# Calculated band gap, ionisation energy and electron affinity of films that contain zinc

Calculations with GPAW at the HSE06@PBE level yielded the band gap, ionisation energy and electron affinity reported below for 9 films that contain zinc. All calculations were carried out on structures that had been relaxed beforehand using PBE.

```
crystal          crystal structure                     film  band gap (eV)  ionisation energy (eV)  electron affinity (eV)
ZnSiO3(100)                   C2/m                   11.8 Å            3.1                     7.7                     4.7
ZnCd2Te3(11-20)               P3m1                    6.9 Å            2.2                     5.8                     3.6
ZnSiN2(11-20)                 P3m1                    6.2 Å            2.6                     6.4                     3.8
Zn2SeS(11-20)                  R3m                    5.9 Å            3.2                     6.6                     3.5
ZnTe(11-20)               wurtzite                    8.7 Å            2.8                     5.9                     3.1
Zn4CdSe4S(100)                Imm2                    4.1 Å            3.3                     6.6                     3.3
ZnCdSeS(11-20)                P3m1                    4.1 Å            3.4                     6.8                     3.4
MgZnSe2(11-20)                 R3m                    4.1 Å            3.6                     6.8                     3.2
LiZnP(110)                       –  14 Å, Li at the surface            1.9                     4.7                     2.8
```

A larger band gap is mostly found in crystals whose ionisation energy is also higher. This trend does not hold for every pair, however. Of ZnSiO3(100) and Zn4CdSe4S(100), ZnSiO3(100) has the higher ionisation energy (7.7 eV against 6.6 eV), yet its band gap (3.1 eV) is smaller than that of Zn4CdSe4S(100) (3.3 eV).